**Computed maximum gap near the Fermi level, outward shift of the neighbours and maximum shift of a host atom of germanium vacancies**

For 10 germanium vacancies, the maximum gap near the Fermi level, outward shift of the neighbours and maximum shift of a host atom given below were computed with GPAW 26.7.0 at the PBEsol level.

```
crystal    crystal structure                                                                  defect  max. gap near the Fermi level (eV)  mean outward shift of neighbours (Å)  max. shift of a host atom (Å)
Si7Ge                     Cm                                            Ge vacancy, cell of 31 atoms                                 0.2                                  0.15                           0.80
GeSeS                      –                                     Ge vacancy, sheet, cell of 35 atoms                                 0.3                                 -0.12                           0.81
GeSb2Te4                   –                                     Ge vacancy, sheet, cell of 27 atoms                                 0.3                                 -0.29                           0.30
GeBiSbTe4                  –                                     Ge vacancy, sheet, cell of 27 atoms                                 0.4                                 -0.25                           0.27
Si3Ge                    R3m  Ge vacancy, +1.5% biaxial strain in the (0001) plane, cell of 27 atoms                                 0.4                                 -0.25                           0.26
Cs2GeCl6               Fm-3m                                            Ge vacancy, cell of 35 atoms                                 0.7                                 -0.05                           0.71
Ge3N4                   P31c                              Ge vacancy (site 1 of 2), cell of 27 atoms                                 1.1                                  0.09                           0.55
Ge3SnO8                 Cmmm                              Ge vacancy (site 1 of 2), cell of 23 atoms                                 1.5                                  0.10                           0.18
SiGe3N4O2                 P1                              Ge vacancy (site 1 of 3), cell of 29 atoms                                 2.1                                  0.06                           0.21
Si3Ge3N8                  C2                              Ge vacancy (site 2 of 2), cell of 27 atoms                                 2.2                                 -0.02                           0.10
```

The maximum gap near the Fermi level ranges from 0.2 eV for the Ge vacancy in Si7Ge to 2.2 eV for the Ge vacancy in Si3Ge3N8. In general, the maximum gap near the Fermi level is smaller where the maximum shift of a host atom is larger, although the relation is not strict. One departure from the trend concerns the Ge vacancy in Ge3N4 and the Ge vacancy in Si3Ge: the maximum shift of a host atom of the Ge vacancy in Ge3N4 is larger (0.55 Å versus 0.26 Å), yet its maximum gap near the Fermi level (1.1 eV) is larger than that of the Ge vacancy in Si3Ge (0.4 eV). For the 3 entries that contain nitrogen, the mean maximum gap near the Fermi level amounts to 1.8 eV, as against 0.5 eV for the rest.